**Maximum atomic spin moment and band gap of crystals that contain strontium**

The calculations cover 13 crystals that contain strontium. They were run with HSE06 in VASP 6.6.1. The table collects the resulting maximum atomic spin moment and band gap. The geometries come from an earlier relaxation with PBEsol. Unlike the other columns, the mean atomic mass is not computed. It is taken from the formula.

| crystal | mean atomic mass (u) | max. spin moment of an atom (μB) | band gap (eV) |
|---|---|---|---|
| SrTiFe2O6 (R3) | 34.3 | 4.1 | 3.2 |
| SrMnO3 (I4/mcm) | 38.1 | 2.8 | 1.8 |
| Sr2TiRuO6 (I4/m) | 42.0 | 1.5 | 0.0 |
| Sr2NiMoO6 (Fm-3m) | 42.6 | 1.7 | 2.9 |
| BaSrMn2O6 (P-6m2) | 43.1 | 2.9 | 2.7 |
| SrEu2P2O8 (R-3m) | 44.7 | 6.7 | 3.4 |
| Sr2NbRuO6 (P4/mbm) | 46.5 | 0.9 | 0.0 |
| Sr2NbRuO6 (I4/m) | 46.5 | 0.8 | 0.0 |
| SrRuO3 (cubic perovskite) | 47.3 | 1.4 | 0.0 |
| Sr2RuSnO6 (P4/mbm) | 49.1 | 1.5 | 0.0 |
| Sr2NiWO6 (Fm-3m) | 51.4 | 1.7 | 3.7 |
| BaSrRu2O6 (Fm-3m) | 52.3 | 1.5 | 0.0 |
| SrVNiAs2 (I-4m2) | 69.4 | 1.9 | 0.0 |

Crystals with a larger band gap mostly have a larger maximum atomic spin moment as well. This is a tendency, not a strict rule. Sr2NiWO6 and BaSrMn2O6 do not fit the tendency. Sr2NiWO6 has a larger band gap (3.7 eV, against 2.7 eV for BaSrMn2O6). Its maximum atomic spin moment is smaller all the same (1.7 μB, against 2.9 μB). Sr2NiMoO6 and SrMnO3 give another counterexample. Here Sr2NiMoO6 has a larger band gap than SrMnO3, at 2.9 eV versus 1.8 eV. But the maximum atomic spin moment of Sr2NiMoO6 is smaller, at 1.7 μB versus 2.8 μB. Of all crystals in the table, SrEu2P2O8 has the largest maximum atomic spin moment, at 6.7 μB. The smallest maximum atomic spin moment belongs to Sr2NbRuO6 (I4/m), at 0.8 μB.

These results do not tell us which crystals can be made. Some of the crystals exist only on paper.